# Comparison of crystals of space group R-3 by longitudinal speed of sound and elastic constant C12

The table lists the longitudinal speed of sound and elastic constant C12 of 18 crystals of space group R-3, calculated with MACE-MPA-0 in MACE.

| crystal | longitudinal speed of sound (km/s) | C12 (GPa) |
|---|---|---|
| CrMo2N3 | 8.89 | 261 |
| MgZrB2O6 | 7.78 | 95 |
| YAlO3 | 7.47 | 144 |
| La2MgSiO6 | 6.78 | 124 |
| Cr3FeS8 | 6.54 | 29 |
| SiPbB2O6 | 6.46 | 84 |
| Ca2LaRuO6 | 6.15 | 97 |
| La4Zr3O12 | 5.96 | 133 |
| Zn2SiSnO6 | 5.91 | 149 |
| GePbB2O6 | 5.75 | 78 |
| LaZn2SbO6 | 5.70 | 105 |
| SnPbB2O6 | 5.40 | 79 |
| ScAlBi2O6 | 4.95 | 76 |
| Ba2SrRuO6 | 4.49 | 85 |
| SnPb3O6 | 4.15 | 83 |
| CdSnS3 | 4.14 | 61 |
| Y2TeO6 | 3.86 | 29 |
| RbSn2Sb3O12 | 3.54 | 9 |

Crystals with a higher elastic constant C12 tend to have a higher longitudinal speed of sound as well. One departure from this trend concerns Ba2SrRuO6 and Cr3FeS8. Although the elastic constant C12 of Ba2SrRuO6 is higher (85 GPa versus 29 GPa), its longitudinal speed of sound is lower (4.49 km/s versus 6.54 km/s). A further exception is Zn2SiSnO6, which has a higher elastic constant C12 than MgZrB2O6 (149 GPa against 95 GPa) but a lower longitudinal speed of sound (5.91 km/s against 7.78 km/s). Replacing one element by its heavier group neighbours does not shift the elastic constant C12 steadily either way: SiPbB2O6 84 GPa, GePbB2O6 78 GPa, SnPbB2O6 79 GPa. The lowest elastic constant C12, 9 GPa, belongs to RbSn2Sb3O12, and the highest, 261 GPa, to CrMo2N3. The elastic constant C12 is 84 GPa for SiPbB2O6 and 83 GPa for SnPb3O6, nearly equal, whereas the longitudinal speed of sound is clearly different at 6.46 km/s and 4.15 km/s respectively.